### Exercise: comparing minimum direct gaps across crystals that contain tungsten

Let us work through a set of 11 crystals that contain tungsten. Their minimum direct gaps were calculated with CP2K 2026.2 at the PBE level and are listed below. One column is different: the mean atomic mass is simply taken from the formula of each crystal.

```
crystal               minimum direct gap (eV)  mean atomic mass (u)
NaLaW2O8 (I-4)                          4.077                    55
Sr2ZnWO6 (P2_1/c)                       3.352                    52
Sr2WO5 (Pnma)                           2.851                    55
Cd3WPb3Sb2O14 (P321)                    2.478                    70
WMoO6 (P2_1)                            1.356                    47
WO3 (Pbcm)                              1.269                    58
WMoTeO9 (P2/m)                          1.029                    46
WO3 (Im-3)                              0.540                    58
ZrWO5 (Amm2)                            0.538                    51
HfW2O6 (C2)                             0.536                    71
WMoO6 (P4mm)                            0.195                    47
```

If we sort the crystals by minimum direct gap, the mean atomic mass values come out in no recognisable order.